### Elastic constant C44, Debye temperature, formation energy and longitudinal speed of sound of crystals of three elements

The table lists 6 crystals of three elements. For each one it gives the elastic constant C44, Debye temperature, formation energy and longitudinal speed of sound. All values were calculated with SevenNet-l3i5+D3(BJ) in SevenNet.

```
crystal	structure	C44 (GPa)	elastic Debye temperature (K)	formation energy (eV/atom)	longitudinal speed of sound (km/s)
ScInO3	R-3	69	498.3	-2.61	6.758
ScIn3O6	R3	63	448.7	-2.12	6.224
La5ScO9	R3	49	289.0	-3.50	4.510
AlNO4	P3_221	46	551.2	-1.05	6.633
AlAsO3	R3m	37	525.4	-2.07	6.585
AgGaS2	I-42d	14	210.6	-0.58	4.282
```

AgGaS2 has the highest formation energy in the table, with −0.58 eV/atom. La5ScO9 has the lowest formation energy, with −3.50 eV/atom. Crystals with a higher elastic constant C44 tend to have a lower formation energy.

The trend is not strict. For ScInO3 the elastic constant C44 is 69 GPa, for La5ScO9 it is 49 GPa. So ScInO3 has the higher elastic constant C44. But the formation energy of ScInO3 (−2.61 eV/atom) is higher than that of La5ScO9 (−3.50 eV/atom). Of the crystals listed, 3 contain scandium. Their formation energy averages −2.74 eV/atom, against −1.23 eV/atom for the others.